**Crystals that contain strontium: density, volume per atom and minimum direct gap**

Let us work through a set of 8 crystals that contain strontium. Their density, volume per atom and minimum direct gap were calculated with VASP 6.6.1 at the HSE06 level and are listed below.

| crystal | structure | density (g/cm³) | volume per atom (Å³) | minimum direct gap (eV) |
|---|---|---|---|---|
| Sr3SiO | Imma | 3.98 | 25.60 | 0.6 |
| Sr2NbAlO6 | P4/mmm | 5.48 | 11.86 | 2.5 |
| SrSnO3 | Imma | 6.38 | 13.25 | 3.6 |
| SrTiO3 | cubic perovskite | 5.14 | 11.84 | 3.7 |
| BaSr3O4 | Pm-3m | 5.27 | 18.29 | 3.9 |
| SrSnO3 | cubic perovskite | 6.32 | 13.37 | 4.0 |
| SrO | CsCl type | 5.73 | 15.01 | 4.4 |
| SrCN2 | R-3m | 3.06 | 17.30 | 5.4 |

In this set of crystals, knowing the volume per atom tells us little about the minimum direct gap. If we sort by minimum direct gap, SrCN2 comes out on top with 5.4 eV and Sr3SiO ends up last with 0.6 eV.